Below are the gap between filled and empty levels and maximum atomic spin moment for 6 point defects in crystals that contain germanium. All values were calculated with PBEsol using GPAW.

| crystal | crystal structure | defect | gap between filled and empty levels (eV) | max. spin moment of an atom (μB) |
|---|---|---|---|---|
| Mg2TiGeO6 | R3 | Mg-on-Ge antisite, cell of 40 atoms | 0.02 | 0.1 |
| SiGeN2O | P2_1 | N vacancy (next to 1 Ge and 2 Si), cell of 29 atoms | 0.43 | 0.1 |
| Si5GeN8 | I-4 | 6.25% C | 0.74 | 0.2 |
| SiGe | P3m1 | Ge vacancy (site 1 of 3), +1.5% biaxial strain in the (0001) plane, cell of 23 atoms | 0.00 | 0.0 |
| In2SiGeO7 | Cm | 25% Mg | 0.00 | 0.1 |
| Rb2GeS3 | C2/m | 5.56% Br | 0.30 | 0.2 |

On the whole, the maximum atomic spin moment is larger where the gap between filled and empty levels is larger. The N vacancy in SiGeN2O goes against this tendency. Its gap between filled and empty levels is larger than that of Rb2GeS3 with 5.56% Br (0.43 eV against 0.30 eV), yet its maximum atomic spin moment, 0.1 μB, is smaller than the 0.2 μB of Rb2GeS3 with 5.56% Br.